The table below gives calculated values of the net spin moment per atom and band gap for 10 crystals that contain magnesium. All calculations used SCAN as implemented in VASP. For the geometries, we relied on an earlier relaxation with PBE.

\begin{tabular}{lrr}
\hline
crystal & net moment per atom (μB) & band gap (eV) \\
\hline
MgMnTe2 (P-3m1) & 1.25 & 0.474 \\
MgMnO2 (Cm) & 1.25 & 0.930 \\
MgFeO2 (R-3m) & 1.00 & 0.000 \\
MgFe4NiO8 (R3m) & 0.86 & 0.728 \\
MgMn4O8 (F-43m) & 0.77 & 0.000 \\
MgCo3C (Pm-3m) & 0.74 & 0.000 \\
Mg2Co (CdI2 type) & 0.53 & 0.000 \\
Mg7Ti (P-6m2) & 0.26 & 0.000 \\
Ba2MgIrO6 (Fm-3m) & 0.00 & 0.000 \\
MgNi2O4 (Fddd) & 0.00 & 0.000 \\
\hline
\end{tabular}

For the 3 entries that contain manganese, the mean net spin moment per atom is 1.09 μB, against 0.48 μB for the others. There is a clear tendency for the net spin moment per atom to be larger in crystals whose band gap is larger. Exceptions do occur. MgFe4NiO8 has a larger band gap than MgMnTe2 (0.728 eV against 0.474 eV), yet its net spin moment per atom is smaller (0.86 μB against 1.25 μB).